Using TPSS as implemented in VASP, the Fermi velocity and density of states near the Fermi level were calculated for 15 crystals that contain carbon. The results are shown below. Before these calculations, the structures were relaxed with a different method, PBE. No calculation is needed for the mean atomic mass, which is determined by the formula alone.

| crystal | structure | mean Fermi velocity (×10⁵ m/s) | mean atomic mass (u) | DOS within 0.2 eV of the Fermi level (states/eV per atom) |
|---|---|---|---|---|
| TaNbC2 | R-3m | 7.421 | 74.5 | 0.3 |
| HfNbC2 | R-3m | 6.327 | 73.9 | 0.3 |
| HfMoCN | R3m | 5.107 | 75.1 | 0.4 |
| TiTaC2 | R3m | 5.005 | 63.2 | 0.3 |
| TaVC2 | R-3m | 4.906 | 64.0 | 0.4 |
| NbVC2 | R-3m | 4.778 | 42.0 | 0.4 |
| In2CO | P3m1 | 4.223 | 64.4 | 0.2 |
| TaWSiC | R3m | 4.197 | 101.2 | 0.7 |
| TiTaSiC | R3m | 4.102 | 67.2 | 0.6 |
| SiSn2C | R3m | 3.941 | 69.4 | 0.2 |
| NbC | WC type | 3.629 | 52.5 | 0.8 |
| NbSiC2 | R3m | 3.328 | 36.3 | 0.5 |
| MoSiC2 | R3m | 3.104 | 37.0 | 0.4 |
| VC | WC type | 2.805 | 31.5 | 0.7 |
| TiC | WC type | 2.656 | 29.9 | 0.2 |

Looking down the Fermi velocity column, the largest value belongs to TaNbC2 (7.421 ×10⁵ m/s) and the smallest to TiC (2.656 ×10⁵ m/s). If we order the crystals by Fermi velocity, the mean atomic mass mostly increases along the list as well. Not every pair follows this. Although TiTaC2 has a higher Fermi velocity than TaWSiC (5.005 ×10⁵ m/s against 4.197 ×10⁵ m/s), its mean atomic mass is lower (63.2 u against 101.2 u).